This table collects calculated volume per atom and effective hole mass for 9 crystals of space group Imm2 that contain oxygen, obtained with PBE in GPAW. PBE usually gives volumes slightly larger than measured, and so densities slightly too low.

```json
[
  {"crystal": "MgHfAl2O6", "volume per atom (Å³)": 9.8, "hole mass (mₑ)": 1.303},
  {"crystal": "Mg2Zn2SiGeO8", "volume per atom (Å³)": 10.3, "hole mass (mₑ)": 1.209},
  {"crystal": "SrTiAl2O6", "volume per atom (Å³)": 10.5, "hole mass (mₑ)": 1.269},
  {"crystal": "HfAl2PbO6", "volume per atom (Å³)": 10.9, "hole mass (mₑ)": 1.288},
  {"crystal": "ZrTi2GeO8", "volume per atom (Å³)": 11.1, "hole mass (mₑ)": 2.083},
  {"crystal": "BaHfAl2O6", "volume per atom (Å³)": 11.3, "hole mass (mₑ)": 1.150},
  {"crystal": "TiSnPb2O6", "volume per atom (Å³)": 13.6, "hole mass (mₑ)": 0.703},
  {"crystal": "HfTiPb2O6", "volume per atom (Å³)": 13.8, "hole mass (mₑ)": 0.553},
  {"crystal": "ScSn2BiO6", "volume per atom (Å³)": 15.4, "hole mass (mₑ)": 0.922}
]
```

Crystals with a larger volume per atom mostly have a smaller effective hole mass. ZrTi2GeO8 goes against this tendency: its volume per atom is larger than that of Mg2Zn2SiGeO8 (11.1 Å³ against 10.3 Å³), yet its effective hole mass is larger (2.083 mₑ against 1.209 mₑ). Taking the 4 crystals that contain aluminium separately, their mean volume per atom is 10.6 Å³, compared with 12.8 Å³ for the remaining crystals. The volume per atom ranges from 9.8 Å³ for MgHfAl2O6 to 15.4 Å³ for ScSn2BiO6. Although ZrTi2GeO8 and BaHfAl2O6 are close in volume per atom (11.1 Å³ against 11.3 Å³), their effective hole masses are clearly apart: 2.083 mₑ for ZrTi2GeO8 and 1.150 mₑ for BaHfAl2O6.